# Calculated volume per atom and density of crystals of space group Pm that contain nitrogen

For 16 crystals of space group Pm that contain nitrogen, the volume per atom and density given here were obtained from SevenNet-0 calculations carried out with SevenNet 0.13.0.

```json
[
  {"crystal": "GaAl3N4", "volume per atom (Å³)": 10.887, "density (g/cm³)": 3.941},
  {"crystal": "TaWCN", "volume per atom (Å³)": 10.979, "density (g/cm³)": 14.777},
  {"crystal": "TiSi5N8", "volume per atom (Å³)": 11.180, "density (g/cm³)": 3.186},
  {"crystal": "Si2GeN4", "volume per atom (Å³)": 11.253, "density (g/cm³)": 3.896},
  {"crystal": "Ga3AlN4", "volume per atom (Å³)": 11.445, "density (g/cm³)": 5.299},
  {"crystal": "Sc3Al5N8", "volume per atom (Å³)": 12.032, "density (g/cm³)": 3.294},
  {"crystal": "Y2GaBN4", "volume per atom (Å³)": 12.220, "density (g/cm³)": 5.340},
  {"crystal": "Si3GeSn2N8", "volume per atom (Å³)": 13.000, "density (g/cm³)": 4.620},
  {"crystal": "AlGaIn2N4", "volume per atom (Å³)": 13.433, "density (g/cm³)": 5.909},
  {"crystal": "AlIn3N4", "volume per atom (Å³)": 14.600, "density (g/cm³)": 6.077},
  {"crystal": "ScIn3N4", "volume per atom (Å³)": 15.676, "density (g/cm³)": 5.898},
  {"crystal": "GeSn5N8", "volume per atom (Å³)": 16.586, "density (g/cm³)": 5.565},
  {"crystal": "La2C2BrN4Cl", "volume per atom (Å³)": 16.768, "density (g/cm³)": 4.686},
  {"crystal": "AlGa3As3N", "volume per atom (Å³)": 20.201, "density (g/cm³)": 4.880},
  {"crystal": "Li2SeC2SN2", "volume per atom (Å³)": 22.872, "density (g/cm³)": 1.606},
  {"crystal": "Cs2PNO6", "volume per atom (Å³)": 23.436, "density (g/cm³)": 2.882}
]
```

No consistent pattern links the density to the volume per atom among the crystals listed. All densities here follow from the relation density = mean atomic mass / volume per atom, where a mass in u and a volume in Å³ give g/cm³ once the ratio is multiplied by 1.6605. For the 3 crystals that contain silicon, the mean volume per atom comes to 11.811 Å³, and for the others to 15.472 Å³.